Crystals of space group P6/mmm and their volume per atom and density

The table below lists the volume per atom and density of 10 crystals of space group P6/mmm, as calculated with revPBE in VASP 6.6.1. The column for mean atomic mass follows from the formula of each crystal and does not depend on the calculations.

```
crystal  volume per atom (Å³)  density (g/cm³)  mean atomic mass (u)
Al                       17.4             2.57                    27
Cs                      140.3             1.57                   133
Lu                       30.1             9.65                   175
Mn                       10.9             8.33                    55
Sr                       58.3             2.49                    88
W                        16.7            18.24                   184
Tl                       33.3            10.19                   204
Ti                       17.5             4.54                    48
Pt                       16.2            19.98                   195
Y                        33.5             4.41                    89
```

As a rule, those crystals whose volume per atom is larger have a density that is lower. Not every pair follows the trend. Tl, whose volume per atom is larger than that of Al (33.3 Å³ versus 17.4 Å³), has a density of 10.19 g/cm³, which is higher than the 2.57 g/cm³ found for Al. Tl takes up more volume per atom than Al yet is denser. The heavier average mass of its atoms, 204 u against 27 u, accounts for this. The volume per atom ranges from 10.9 Å³ for Mn to 140.3 Å³ for Cs.